Table of substitution energy and distance to the site's neighbours for boron-doped crystals

For 14 boron-doped crystals, the substitution energy and distance to the site's neighbours were calculated with PET-MAD-S 1.6 in UPET and collected in the table below.

| crystal | crystal structure | defect | substitution energy (eV) | mean distance to neighbours (Å) |
|---|---|---|---|---|
| TaNbCN | R3m | B-doped, cell of 28 atoms | 0.0 | 2.2013 |
| TiTaC2 | R-3m | B-doped, cell of 28 atoms | 0.5 | 2.2257 |
| SiGe2 | Pm | B-doped, cell of 24 atoms | 0.5 | 2.1155 |
| Si3Ge | P-6m2 | B-doped, cell of 32 atoms | 0.8 | 2.1173 |
| SiGeO4 | Cmmm | B-doped, cell of 48 atoms | 5.5 | 1.9725 |
| Y2H2C | P-3m1 | B-doped, cell of 30 atoms | 1.6 | 2.6022 |
| Ti5WC6 | C2/m | B-doped, cell of 36 atoms | 0.4 | 2.1962 |
| NbN | NiAs type | B-doped, cell of 36 atoms | 1.5 | 2.2140 |
| Si5SnC6 | P3m1 | B-doped, cell of 36 atoms | 1.9 | 1.9639 |
| Si2GeSnC2 | P3m1 | B-doped, cell of 24 atoms | -0.9 | 2.1399 |
| WMo3N4 | P-6m2 | B-doped, cell of 32 atoms | 0.3 | 2.1908 |
| Zr2SnC | P6_3/mmc | B-doped, cell of 32 atoms | 0.9 | 2.3507 |
| Hf2TiC3 | I4/mmm | B-doped, cell of 30 atoms | 1.5 | 2.3293 |
| Si4GeC3 | P-43m | B-doped, cell of 32 atoms | 0.0 | 2.0329 |

The substitution energy and the distance to the site's neighbours showed no clear relation in this table. The highest substitution energy in the table belonged to B-doped SiGeO4 (5.5 eV), the lowest to B-doped Si2GeSnC2 (-0.9 eV).